### Computed minimum direct gap and density of crystals that contain titanium

For 18 crystals that contain titanium, the minimum direct gap and density listed in the table are results of calculations carried out with VASP 6.6.1 at the r2SCAN level.

```
crystal     structure  minimum direct gap (eV)  density (g/cm³)
Zr3TiO8          Pmm2                      3.2             5.65
TiWO5              C2                      2.6             6.58
BaCaZrTiO6       P4mm                      2.5             5.05
YTi2CuO6       Pmn2_1                      0.9             5.19
KYTi2O6          Amm2                      3.1             4.52
TiC3O8             C2                      3.0             3.30
HfTiO4       I4_1/amd                      4.0             6.66
TiO2           P3_121                      4.0             2.23
SrTiAl2O6      P4/mmm                      1.0             4.83
ZrHfTi2O8        Pmm2                      2.7             6.51
TiSi3O8          C2/m                      2.2             4.27
Ba3Hf2TiO9     P4/mmm                      2.4             7.65
Ti2SiSnO8        Imm2                      2.1             5.04
ZrTiPb2O6        I4mm                      3.0             7.99
ZrTiSn2O6        Amm2                      2.2             5.70
TiSnF6          Fm-3m                      2.7             3.01
YTi2AuO6       Pmn2_1                      1.5             6.65
TiGeO4            I-4                      5.0             2.49
```

The density spans the range from 2.23 g/cm³ for TiO2 to 7.99 g/cm³ for ZrTiPb2O6. The minimum direct gaps do not follow the densities in any recognisable way across these crystals. With almost matching densities of 6.66 g/cm³ and 6.65 g/cm³, HfTiO4 and YTi2AuO6 nonetheless differ distinctly in minimum direct gap (4.0 eV versus 1.5 eV).

Some of the crystals considered here exist only on paper, and calculations of this kind do not reveal whether all of them can be made.